## Calculated effective electron mass, volume per atom and minimum direct gap of crystals that contain potassium

The table lists the effective electron mass, volume per atom and minimum direct gap of 9 crystals that contain potassium, calculated with TPSS in VASP.

```
crystal	structure	electron mass (mₑ)	volume per atom (Å³)	minimum direct gap (eV)
KLaTi2O6	Amm2	0.6	12.100	2.11
KLaSn2O6	P4/mmm	0.2	13.632	2.10
KLaHf2O6	Amm2	0.6	13.926	3.85
K2PtH6	Fm-3m	0.6	15.431	4.54
K2PtC2	P-3m1	0.3	24.580	1.02
K2PtCl6	Fm-3m	0.8	28.550	2.07
K2Mg2SbP	P4mm	0.2	29.041	1.31
KGeI3	cubic perovskite	0.1	40.870	0.56
K2PtI6	Fm-3m	0.4	41.356	0.59
```

The largest volume per atom belongs to K2PtI6, at 41.356 Å³, and the smallest volume per atom to KLaTi2O6, at 12.100 Å³. Crystals with a larger minimum direct gap mostly have a smaller volume per atom. Compare K2PtH6 and KLaTi2O6: K2PtH6 has the larger minimum direct gap (4.54 eV, 2.11 eV), but the larger volume per atom (15.431 Å³, 12.100 Å³). The mean volume per atom is 13.219 Å³ among the 3 crystals that contain lanthanum and 29.971 Å³ among the rest.